### Computed band gap and electron affinity of films with (110) faces

This table holds calculated values, not measured ones: the band gap and electron affinity of 12 films with (110) faces, obtained with RPBE in SIESTA 5.4.2. Before these calculations, I relaxed the crystal structures with PBEsol.

```
crystal         crystal structure                   film  band gap (eV)  electron affinity (eV)
BaZnF4(110)                Cmc2_1                 12.1 Å          5.304                    0.61
ScN(110)                rock salt                  6.3 Å          0.941                    1.97
Si3Ge2(110)                  C2/m        7.7 Å, H-capped          1.605                    3.16
ZrHfO4(110)                I4_1/a                  7.1 Å          3.582                    1.97
SiO2(110)                       –  9 Å, O at the surface          3.427                    4.17
ReMoTe2S2(110)               Imm2                 10.0 Å          0.199                    4.25
YSc2N3(110)                I4/mmm                  4.6 Å          0.375                    2.08
ScPO4(110)               I4_1/amd                  9.3 Å          4.193                    3.42
AlN(110)              zinc blende                  9.3 Å          2.766                    2.76
CuBr(110)             zinc blende                 15.8 Å          1.319                    3.74
BN(110)               zinc blende                 19.1 Å          2.569                    4.01
TiO2(110)                    C2/m                  7.1 Å          2.843                    4.25
```

There is no clear tendency linking the band gaps and the electron affinities of these crystals.